Computed volume per atom and density of crystals that contain aluminium

The table lists the volume per atom and density of 11 crystals that contain aluminium, calculated with PBEsol in VASP.

```
crystal,structure,volume per atom (Å³),density (g/cm³)
Al2BiAs,P3m1,27.1,5.169
Al2In4Sb2AsP3,Cm,26.7,4.794
AlIn4SbP4,I-4,25.8,4.716
Al4Ga2As5N,P3m1,20.9,4.220
MgHfAl2O6,P4/mmm,9.4,6.206
Al3B3PN5,Cm,10.3,2.870
YAl3C3,P6_3/mmc,12.4,3.941
Al2Te3,R-3c,26.5,5.473
AlGaIn2P4,P1,22.7,4.117
Al2InSbP2,I-4m2,24.8,3.934
Zr6AlCoSb,P-6,20.1,6.926
```

Knowing the density of one of these crystals gives little indication of its volume per atom. The density of a crystal equals its mean atomic mass divided by its volume per atom. With the mass in u and the volume in Å³, multiplying the quotient by 1.6605 gives the density in g/cm³. Of all entries, the largest volume per atom belongs to Al2BiAs (27.1 Å³) and the smallest volume per atom to MgHfAl2O6 (9.4 Å³). Such calculations leave open whether each of these crystals can be synthesized. Some of them have been described only theoretically.